Calculations with LAK in VASP 6.6.1 gave the band gaps of 6 crystals of four elements. The table below shows the results. The crystal structures had been relaxed with r2SCAN before these calculations. The mean atomic mass comes from the formula alone, not from the calculations.

```
crystal,mean atomic mass (u),band gap (eV)
HfSi2GeO8 (P1),36,4.8
BaZrTi2O7 (Imma),40,3.0
HfTaRu2O8 (C2/m),57,0.0
ZrTi2Pb3O9 (Cmmm),64,2.7
Nb2Mo2Se3S3 (Pm),71,0.0
Ta2Nb2CN3 (I4/mmm),75,0.0
```

The band gap and the mean atomic mass tend to move in opposite directions. A larger band gap usually goes with a lower mean atomic mass. ZrTi2Pb3O9 goes against this tendency when set beside HfTaRu2O8. Its band gap is larger (2.7 eV against 0.0 eV). Its mean atomic mass is higher (64 u against 57 u).